Calculated values of distance to the site's neighbours and change in volume per atom follow for 20 point defects in crystals that contain aluminium. Method: r2SCAN+rVV10. Program: unnamed code.

| crystal | crystal structure | defect | mean distance to neighbours (Å) | change in volume (%) |
|---|---|---|---|---|
| Sr2NbAlO6 | Fm-3m | Ga-doped, cell of 40 atoms | 1.95 | 0.99 |
| YSc2Al2N5 | R3m | 20% C | 2.38 | 2.31 |
| Mg2AlAgS4 | I-42m | Fe-doped, cell of 64 atoms | 2.35 | −0.45 |
| AlBAs2 | P-4m2 | 12.5% Si | 2.40 | 2.30 |
| Al4B4AsN7 | Pm | 7.14% C | 1.47 | 1.56 |
| Li5Al4 | C2/m | Zn-doped, cell of 72 atoms | 2.89 | −0.41 |
| Al6Ge5 | R-3c | P-doped, cell of 66 atoms | 2.57 | −0.37 |
| AlFeCo2 | Heusler | Ge-doped, cell of 32 atoms | 2.43 | 0.21 |
| Al5GaAs3P3 | P3m1 | Pb-doped, cell of 48 atoms | 2.67 | 1.44 |
| Al2GaB2N5 | R3m | 25% Si | 1.75 | 10.81 |
| Ti3AlC2 | P6_3/mmc | Hf-doped, cell of 48 atoms | 2.17 | 0.87 |
| TiAlCu2 | Heusler | Ag-doped, cell of 32 atoms | 2.67 | 1.47 |
| TiAlCu | P3m1 | 11.1% Zn | 2.74 | 0.54 |
| MnAl2O4 | spinel | Ag-doped, cell of 56 atoms | 2.14 | 0.65 |
| AlPO4 | I-4 | Ga-doped, cell of 30 atoms | 1.82 | −0.93 |
| Al2PN | R3m | 6.25% O | 2.32 | 1.05 |
| AlIn | P4/mmm | Pb-doped, cell of 32 atoms | 3.19 | 1.31 |
| AlB2PN2 | Cm | 8.33% O | 1.42 | −2.85 |
| AlBPN | P-6m2 | Pb-doped, cell of 36 atoms | 2.10 | −0.06 |
| LaAlO3 | R-3c | Pd-doped, cell of 40 atoms | 2.04 | 2.75 |

The change in volume per atom does not follow the distance to the site's neighbours in any clear way in this set. Al2GaB2N5 with 25% Si has the largest change in volume per atom in the table, at 10.81 %. AlB2PN2 with 8.33% O has the smallest, at −2.85 %.